**Films with (001) faces: ionisation energy, surface energy and electron affinity**

For 12 films with (001) faces, the following table gives the ionisation energy, surface energy and electron affinity as calculated with LDA in VASP.

| crystal | crystal structure | film | ionisation energy (eV) | surface energy (J/m²) | electron affinity (eV) |
|---|---|---|---|---|---|
| SiO2(001) | P4_32_12 | 8.6 Å | 8.15 | 2.29 | 4.54 |
| Ba2SnO4(001) | I4/mmm | 13.2 Å | 4.07 | 0.62 | 1.40 |
| TiO2(001) | rutile | 14.6 Å | 6.32 | 1.63 | 4.15 |
| Ti3O5(001) | Cmcm | 4.9 Å | 5.01 | 1.25 | 4.32 |
| YN(001) | rock salt | 14.5 Å | 3.49 | 1.23 | 3.47 |
| ZnBi(001) | Pbca | 4.1 Å | 4.27 | 0.42 | 3.73 |
| PdPtSe2S2(001) | P2_1/c | 5.6 Å | 5.36 | 0.49 | 4.54 |
| HfWO4(001) | P2_1/c | 7.7 Å | 4.38 | 1.57 | 4.25 |
| Ga2O3(001) | C2/m | 22.3 Å | 7.07 | 1.49 | 5.82 |
| MgO(001) | rock salt | 4.2 Å | 5.57 | 1.17 | 2.09 |
| AlGaO3(001) | C2/m | 11.0 Å | 7.10 | 2.39 | 5.50 |
| AlGaInN3(001) | P2_1 | 14.6 Å | 6.34 | 2.23 | 4.63 |

Crystals with a higher ionisation energy tend to have a larger electron affinity as well, though the relation is not strict. An exception is MgO(001): its ionisation energy of 5.57 eV is higher than that of HfWO4(001) (4.38 eV), while its electron affinity of 2.09 eV is smaller than that of HfWO4(001) (4.25 eV). For the crystals that contain gallium, 3 in number, the mean ionisation energy is 6.84 eV, while the remaining crystals average 5.18 eV. The ionisation energy is highest for SiO2(001), at 8.15 eV, and lowest for YN(001), at 3.49 eV.